**Computed minimum direct gaps for a set of crystals that contain gallium**

For 7 crystals that contain gallium, the minimum direct gaps were calculated with LDA, using GPAW. The results are gathered in the table below. Before these calculations, the structures had been relaxed with another method, PBE. The column with the mean atomic mass is not calculated. Its values follow from the formula of each crystal.

| crystal | structure | minimum direct gap (eV) | mean atomic mass (u) |
|---|---|---|---|
| Ga2TeS2 | I4_1md | 1.8 | 66.23 |
| GaAl3As4 | Pm | 0.9 | 56.29 |
| Ga2InN3 | Immm | 0.2 | 49.38 |
| AlGa6InN8 | P-42m | 1.5 | 42.01 |
| ScGaN2 | P3m1 | 2.2 | 35.67 |
| GaHO2 | Pa-3 | 2.3 | 25.68 |
| AlGaB2N4 | Pm | 4.1 | 21.79 |

Of all the crystals listed, AlGaB2N4 has the largest minimum direct gap, at 4.1 eV. The smallest minimum direct gap belongs to Ga2InN3, at 0.2 eV. Crystals with a higher mean atomic mass tend to have a smaller minimum direct gap. The tendency is not without exceptions. Compare Ga2TeS2 with Ga2InN3: the mean atomic mass of Ga2TeS2, 66.23 u, is higher than the 49.38 u of Ga2InN3, and yet the minimum direct gap of Ga2TeS2, 1.8 eV, is larger than that of Ga2InN3, 0.2 eV.